For 11 crystals that contain oxygen I have computed the mean nearest-neighbour distance and net spin moment per atom with PBE, using VASP 6.6.1. The results are collected in the table below.

| crystal | mean nearest-neighbour distance (Å) | net moment per atom (μB) |
|---|---|---|
| MgFeO2 (Pmmm) | 2.14 | 0.000 |
| Co7AgO8 (R-3m) | 2.03 | 0.029 |
| TiNbMo2O8 (Pmmm) | 1.99 | 0.039 |
| BaCu2B2O6 (I4/mcm) | 1.62 | 0.182 |
| Ni3TeO6 (R3) | 2.01 | 0.200 |
| Sr2VCrO6 (P4/mmm) | 2.08 | 0.218 |
| MgCuO2 (R-3m) | 2.12 | 0.250 |
| CoRuO3 (R3c) | 1.95 | 0.440 |
| LaFeO3 (cubic perovskite) | 2.09 | 0.599 |
| CrInO3 (R3c) | 2.02 | 0.600 |
| CdFe2O4 (spinel) | 2.08 | 1.357 |

Of the crystals in the table, CdFe2O4 has the largest net spin moment per atom, 1.357 μB, and MgFeO2 the smallest, 0.000 μB. The net spin moment per atom gives little indication of the mean nearest-neighbour distance here. The two do not appear to be related in any clear way. Averaged over the 3 crystals that contain iron, the net spin moment per atom is 0.652 μB. For the remaining crystals the mean is 0.245 μB.